Using PBE in SIESTA 5.4.2, the band gap and lattice parameter c were calculated for 7 crystals of space group P2/m that contain fluorine, and these values make up the table below.

| crystal | band gap (eV) | c (Å) |
|---|---|---|
| LuScF6 | 5.075 | 6.613 |
| BaSrCa2F8 | 6.521 | 7.101 |
| LaScF6 | 4.692 | 6.844 |
| LaYF6 | 6.452 | 7.124 |
| LaLuF6 | 6.355 | 7.071 |
| Mg3CdF8 | 4.719 | 7.585 |
| LuYF6 | 7.153 | 6.833 |

Of all the crystals in the table, Mg3CdF8 has the largest lattice parameter c at 7.585 Å, while LuScF6 has the smallest lattice parameter c at 6.613 Å. The band gap does not follow the lattice parameter c in any obvious pattern across this set of crystals.